This table reports calculated density and mean nearest-neighbour distance for 18 crystals of four elements. The calculations used MACE-MPA-0 in MACE. The column for mean atomic mass is derived from the formula and does not depend on the calculations.

| crystal | structure | density (g/cm³) | mean nearest-neighbour distance (Å) | mean atomic mass (u) |
|---|---|---|---|---|
| ZnIn2GeO6 | I4/m | 6.7 | 1.96 | 46.4 |
| GaInAu2S4 | I-4 | 6.3 | 2.40 | 88.3 |
| MgZnIN | R3m | 5.5 | 2.43 | 57.6 |
| Zr2SiGeO8 | Pmmm | 5.1 | 1.93 | 34.3 |
| Cu2HgGeS4 | Ama2 | 5.3 | 2.31 | 66.1 |
| NbWMo2Ge8 | Pmmm | 9.2 | 2.72 | 87.5 |
| ZrHfTi2S8 | P422 | 4.4 | 2.41 | 51.8 |
| ScGaCdC2 | P-4m2 | 5.3 | 2.33 | 50.2 |
| Hf2Ru2AsP | P-6 | 11.8 | 2.54 | 110.8 |
| HfTiMo2O8 | P2/m | 6.3 | 2.04 | 45.5 |
| Ti2Cu3IrW2 | I4mm | 12.2 | 2.60 | 105.8 |
| LaTiTaO6 | P312 | 6.2 | 2.04 | 51.5 |
| HfSnPb3O7 | I4mm | 9.3 | 2.18 | 85.9 |
| Sc3AlGaN5 | Cm | 4.7 | 2.14 | 30.2 |
| FeNi5PdRe | P4/mmm | 10.9 | 2.56 | 80.2 |
| AlIn2AsN2 | Pm | 5.7 | 2.15 | 59.9 |
| Ta2NbCN2 | Amm2 | 11.8 | 2.11 | 82.5 |
| Ni3Pd3Si2Ge | P-6 | 8.8 | 2.39 | 69.3 |

A higher density generally goes with a higher mean atomic mass in this set. ZnIn2GeO6 and Cu2HgGeS4 depart from this tendency. ZnIn2GeO6 has the higher density (6.7 g/cm³ against 5.3 g/cm³), yet its mean atomic mass (46.4 u) is lower than that of Cu2HgGeS4 (66.1 u).

Cu2HgGeS4 has heavier atoms than ZnIn2GeO6 and is nonetheless less dense. The explanation is its larger volume per atom, 20.81 Å³ against 11.46 Å³, since density is the mean atomic mass over the volume per atom. HfTiMo2O8 and ZrHfTi2S8 do not follow the tendency either. The density of HfTiMo2O8 (6.3 g/cm³) is higher than that of ZrHfTi2S8 (4.4 g/cm³), and the mean atomic mass of HfTiMo2O8 (45.5 u) is nevertheless lower than that of ZrHfTi2S8 (51.8 u). Although its atoms are heavier, ZrHfTi2S8 is the less dense of the two, because they take up more room, 19.68 Å³ per atom against 12.06 Å³ for HfTiMo2O8. As density is the mean atomic mass divided by the volume per atom, this accounts fully for the difference. GaInAu2S4 and LaTiTaO6 have nearly the same density (6.3 g/cm³ and 6.2 g/cm³), but their mean atomic mass differs clearly: 88.3 u against 51.5 u.